Computed values for crystals of space group C2/m: band gaps

Calculations with vdW-DF in SIESTA give the band gaps of the 11 crystals of space group C2/m listed in the table below. All crystal structures were first relaxed with a different method, namely PBE, and then used in these calculations. Unlike the other columns, the mean atomic mass is not calculated but follows from the formula alone.

```
crystal      band gap (eV)  mean atomic mass (u)
NaNiO2                 0.2                 28.42
Al2NiAg                0.0                 55.13
Cr2FeAuO4              0.0                 52.60
NaMnO2                 1.7                 27.48
Mg9ZnCd2O12            2.7                 29.21
Ga3Pd7                 0.0                 95.41
Mg9Zn2CdO12            3.0                 27.25
V2Cd2O7                2.5                 39.88
AlGaO3                 3.1                 28.94
YAl3O6                 4.7                 26.58
Li2TaNbO6              3.6                 38.37
```

The mean atomic mass tends to run against the band gap. Crystals whose band gap is larger mostly show a lower mean atomic mass, though not in every case. Li2TaNbO6 is an exception: its band gap is larger than that of NaMnO2 (3.6 eV against 1.7 eV), yet its mean atomic mass is higher, 38.37 u against 27.48 u.